Using VASP 6.6.1 with PBE, I calculated the electron affinity, ionisation energy and minimum direct gap of 17 films with (010) faces, as listed below.

| crystal | crystal structure | film | electron affinity (eV) | ionisation energy (eV) | minimum direct gap (eV) |
|---|---|---|---|---|---|
| CsPbBr3(010) | Pnma | 4.7 Å | 2.6 | 6.343 | 3.75 |
| SiCO4(010) | Cc | 11.7 Å | 5.3 | 8.383 | 3.06 |
| TiO2(010) | Pnma | 9.4 Å | 4.4 | 7.337 | 3.03 |
| MgZnO2(010) | Cm | 8.3 Å | 3.7 | 5.725 | 2.06 |
| AlInO3(010) | Cc | 6.1 Å | 4.4 | 6.397 | 2.04 |
| Mg2CdHgTe4(010) | Cm | 9.3 Å | 3.9 | 5.498 | 1.58 |
| TiSnPb2O6(010) | Amm2 | 4.0 Å | 3.7 | 5.151 | 1.50 |
| ZnCd2SeS2(010) | Imm2 | 8.3 Å | 4.3 | 5.750 | 1.48 |
| Zn5Te2SeS2(010) | Imm2 | 6.2 Å | 3.8 | 5.111 | 1.36 |
| GeSnS2(010) | Cm | 5.9 Å | 4.0 | 4.664 | 1.12 |
| Cs2Rb2Se3S3(010) | Cm | 11.9 Å | 3.3 | 4.441 | 1.10 |
| InAlN2(010) | Pmc2_1 | 17.4 Å | 4.2 | 5.062 | 1.08 |
| RbAuBr3(010) | C2/m | 11.2 Å | 5.3 | 6.332 | 0.99 |
| InSbTe3(010) | Cc | 12.2 Å | 4.2 | 5.089 | 0.94 |
| AlIn2Cu3O6(010) | C2/m | 4.8 Å | 4.0 | 4.319 | 0.41 |
| Sc2AlInN4(010) | C2/m | 4.8 Å | 3.5 | 3.828 | 0.28 |
| Ga2SbAs(010) | Pmc2_1 | 14.6 Å | 4.3 | 4.446 | 0.18 |

Crystals with a higher ionisation energy mostly had a larger minimum direct gap as well. One exception was RbAuBr3(010): its ionisation energy was higher than that of TiSnPb2O6(010) (6.332 eV against 5.151 eV), yet its minimum direct gap was smaller (0.99 eV against 1.50 eV).